The maximum atomic spin moments of 7 crystals of space group P-4m2 were calculated with HSE06 in the unnamed plane-wave code and are tabulated below. Before these calculations, the structures were relaxed with PBEsol. Unlike the other quantities, the mean atomic mass is taken from the formula rather than calculated.

```
crystal   max. spin moment of an atom (μB)  mean atomic mass (u)
TiNbO4                                 0.6                    34
TiTaO4                                 0.7                    49
Hf3VO8                                 0.9                    60
ZnCoTe2                                2.4                    95
MnTlCuN2                               3.1                    70
MnZnTe2                                4.4                    94
Gd2I2NCl                               7.0                   103
```

Gd2I2NCl has the largest maximum atomic spin moment in the table, at 7.0 μB, and TiNbO4 the smallest, at 0.6 μB. The maximum atomic spin moment broadly follows the mean atomic mass: crystals whose mean atomic mass is higher mostly have a larger maximum atomic spin moment. The tendency does not hold for ZnCoTe2 and MnTlCuN2: the mean atomic mass of ZnCoTe2 is higher (95 u against 70 u), while its maximum atomic spin moment is smaller (2.4 μB against 3.1 μB). The maximum atomic spin moment averages 0.7 μB among the 3 crystals that contain oxygen and 4.2 μB among the rest.